For 7 films with (100) faces, the band gap and ionisation energy given below were calculated with PBE+D3(BJ) using CP2K. All structures were taken after a relaxation with PBE.

```json
[
  {"crystal": "CsLiTeO4(100)", "crystal structure": "I-4", "film": "12.1 Å", "band gap (eV)": 2.714, "ionisation energy (eV)": 6.61},
  {"crystal": "Al5P4N(100)", "crystal structure": "Imm2", "film": "3.7 Å", "band gap (eV)": 2.156, "ionisation energy (eV)": 5.99},
  {"crystal": "LaLuS3(100)", "crystal structure": "P2_1/m", "film": "13.7 Å", "band gap (eV)": 2.153, "ionisation energy (eV)": 5.51},
  {"crystal": "Ag2IBr(100)", "crystal structure": "P4/nmm", "film": "4.3 Å", "band gap (eV)": 2.045, "ionisation energy (eV)": 5.69},
  {"crystal": "Zn5TeSe2S2(100)", "crystal structure": "I-4m2", "film": "6.1 Å", "band gap (eV)": 1.468, "ionisation energy (eV)": 5.22},
  {"crystal": "AlIn4P5(100)", "crystal structure": "I-4", "film": "18.5 Å", "band gap (eV)": 1.010, "ionisation energy (eV)": 4.39},
  {"crystal": "Bi2Se3(100)", "crystal structure": "Pnma", "film": "17.5 Å", "band gap (eV)": 0.954, "ionisation energy (eV)": 5.34}
]
```

- Crystals with a larger band gap mostly have a higher ionisation energy as well.
- LaLuS3(100) and Ag2IBr(100) go against this tendency: LaLuS3(100) has the larger band gap (2.153 eV against 2.045 eV), yet its ionisation energy, 5.51 eV, is lower than that of Ag2IBr(100), 5.69 eV.
- Among these crystals, Bi2Se3(100) has the smallest band gap, 0.954 eV, while that of CsLiTeO4(100) is largest, 2.714 eV.